### Table of volume per atom, elastic constant C13, elastic constant C33 and elastic constant C44 for crystals of four elements

For 13 crystals of four elements, the volume per atom, elastic constant C13, elastic constant C33 and elastic constant C44 were calculated with PBEsol, using VASP, and are summarised in the table.

```
crystal     structure  volume per atom (Å³)  C13 (GPa)  C33 (GPa)  C44 (GPa)
ScAl2InN4         R3m                10.111         95        488        125
ScGaBi2O6         R-3                12.668         48        180         53
BaSrMn2F12       R-3m                12.913         36        134         24
AlGa3PN3         P3m1                13.004         79        299         66
CsKNb2O6       P4/mmm                13.220         86        382        100
SrTaNO2          P4mm                13.294        107        160         91
B4Sb2AsP        I-42m                15.089         70        244        124
Be4CdSe3S2      I-4m2                17.641         58        130         46
Zn3BeSeS3        P3m1                18.742         45        162         31
Zn2CdSeS2       I-4m2                22.047         58         91         34
Ga3CuP2Te2      P-4m2                23.255         52        103         44
Mg2Hg2SeS3       P3m1                24.848         41         79         14
AlInSbAs         P3m1                28.693         28        111         21
```

- Of the crystals listed, AlInSbAs has the largest volume per atom, at 28.693 Å³, and ScAl2InN4 the smallest, at 10.111 Å³.
- The volume per atom and the elastic constant C33 tend to move in opposite directions, a larger volume per atom usually being accompanied by a lower elastic constant C33.
- The tendency does not hold for B4Sb2AsP compared with BaSrMn2F12. With volume per atom values of 15.089 Å³ and 12.913 Å³, their elastic constants C33 are 244 GPa and 134 GPa, so the elastic constant C33 of B4Sb2AsP is higher.
- A further exception is found for CsKNb2O6 and ScGaBi2O6: CsKNb2O6 has the larger volume per atom (13.220 Å³ against 12.668 Å³), yet its elastic constant C33 is higher (382 GPa against 180 GPa).
- The 3 crystals that contain nitrogen have a mean volume per atom of 12.136 Å³, the others one of 18.912 Å³.
- A similar volume per atom does not imply a similar elastic constant C33: CsKNb2O6 and SrTaNO2, with 13.220 Å³ and 13.294 Å³, have an elastic constant C33 of 382 GPa and 160 GPa, respectively.